Band gaps of crystals that contain selenium

The band gaps shown below were computed for 15 crystals that contain selenium using RPBE in ABINIT. All calculations start from crystal structures that were first relaxed with PBEsol. The column for mean atomic mass is derived from the chemical formula rather than from the calculations.

```json
[
  {"crystal": "Hg2SeS (P6_3mc)", "mean atomic mass (u)": 128.1, "band gap (eV)": 0.000},
  {"crystal": "Zn2TeSe (R3m)", "mean atomic mass (u)": 84.3, "band gap (eV)": 0.750},
  {"crystal": "Cd2SeS (P6_3mc)", "mean atomic mass (u)": 84.0, "band gap (eV)": 0.927},
  {"crystal": "Li3TaTe2Se2 (Cmm2)", "mean atomic mass (u)": 76.9, "band gap (eV)": 2.079},
  {"crystal": "Ba4Te3Se (Pm-3m)", "mean atomic mass (u)": 126.4, "band gap (eV)": 1.649},
  {"crystal": "Sr4Te3Se (Pm-3m)", "mean atomic mass (u)": 101.5, "band gap (eV)": 1.831},
  {"crystal": "Zn2SeS (P6_3mc)", "mean atomic mass (u)": 60.4, "band gap (eV)": 1.746},
  {"crystal": "Li3TaTe2Se2 (F-43m)", "mean atomic mass (u)": 76.9, "band gap (eV)": 2.179},
  {"crystal": "CdAg2SiSe4 (I-4)", "mean atomic mass (u)": 84.0, "band gap (eV)": 0.827},
  {"crystal": "Zn2SeS (P-4m2)", "mean atomic mass (u)": 60.4, "band gap (eV)": 1.822},
  {"crystal": "BaSeO4 (F-43m)", "mean atomic mass (u)": 46.7, "band gap (eV)": 3.619},
  {"crystal": "Ca4Te3Se (Pm-3m)", "mean atomic mass (u)": 77.8, "band gap (eV)": 1.599},
  {"crystal": "CdAg2SiSe4 (Aem2)", "mean atomic mass (u)": 84.0, "band gap (eV)": 0.544},
  {"crystal": "MgCd3TeSe3 (P3m1)", "mean atomic mass (u)": 90.8, "band gap (eV)": 0.885},
  {"crystal": "HfSe2 (fluorite)", "mean atomic mass (u)": 112.1, "band gap (eV)": 0.000}
]
```

The series Zn2SeS (P6_3mc) 1.746 eV, Cd2SeS 0.927 eV, Hg2SeS 0.000 eV shows the band gap falling at every step as one element descends its group. Crystals with a larger band gap tend to have a lower mean atomic mass. An example of an exception is provided by Ba4Te3Se and CdAg2SiSe4 (Aem2). The band gap is larger for Ba4Te3Se (1.649 eV) than for CdAg2SiSe4 (Aem2) (0.544 eV), but the mean atomic mass is higher for Ba4Te3Se, at 126.4 u against 84.0 u. A second exception concerns Sr4Te3Se and Cd2SeS. Although Sr4Te3Se has the larger band gap (1.831 eV against 0.927 eV), its mean atomic mass is higher than that of Cd2SeS (101.5 u against 84.0 u). The crystals Sr4Te3Se and Zn2SeS (P-4m2) have nearly the same band gap, 1.831 eV and 1.822 eV, yet their mean atomic masses differ clearly, at 101.5 u and 60.4 u.